**Calculated transverse speed of sound, shear modulus and Poisson's ratio of crystals that contain oxygen**

This data set lists the transverse speed of sound, shear modulus and Poisson's ratio of 14 crystals that contain oxygen. All values were calculated with PET-OMat-S in UPET.

| crystal | transverse speed of sound (km/s) | shear modulus (GPa) | Poisson's ratio |
|---|---|---|---|
| CuPdO2 (R-3m) | 2.32 | 40 | 0.380 |
| FeRuBi2O6 (R3) | 1.99 | 33 | 0.356 |
| MgCoO2 (R3m) | 3.31 | 43 | 0.338 |
| GdErV2O8 (I-4m2) | 2.93 | 47 | 0.332 |
| YClO (P4/nmm) | 2.57 | 30 | 0.316 |
| TiWO5 (Pmm2) | 3.54 | 68 | 0.311 |
| ZrHf3O8 (P2/m) | 3.43 | 96 | 0.299 |
| HfVO4 (P-42_1m) | 3.80 | 102 | 0.294 |
| ScBO3 (R-3c) | 4.82 | 78 | 0.288 |
| Al2NiCu3O6 (C2/m) | 3.89 | 79 | 0.282 |
| ScAlO3 (R3c) | 4.95 | 97 | 0.269 |
| KSbSO2 (P4mm) | 2.84 | 31 | 0.263 |
| K2WSnO6 (P4/mmm) | 3.96 | 92 | 0.224 |
| Mg3ZnO4 (Pm-3m) | 4.89 | 102 | 0.223 |

Crystals with a higher transverse speed of sound generally also have a higher shear modulus, although the pattern is not without exceptions. ScBO3 and ZrHf3O8 go against this tendency. The transverse speed of sound of ScBO3 is higher (4.82 km/s compared with 3.43 km/s), but its shear modulus, at 78 GPa, is lower than the 96 GPa of ZrHf3O8.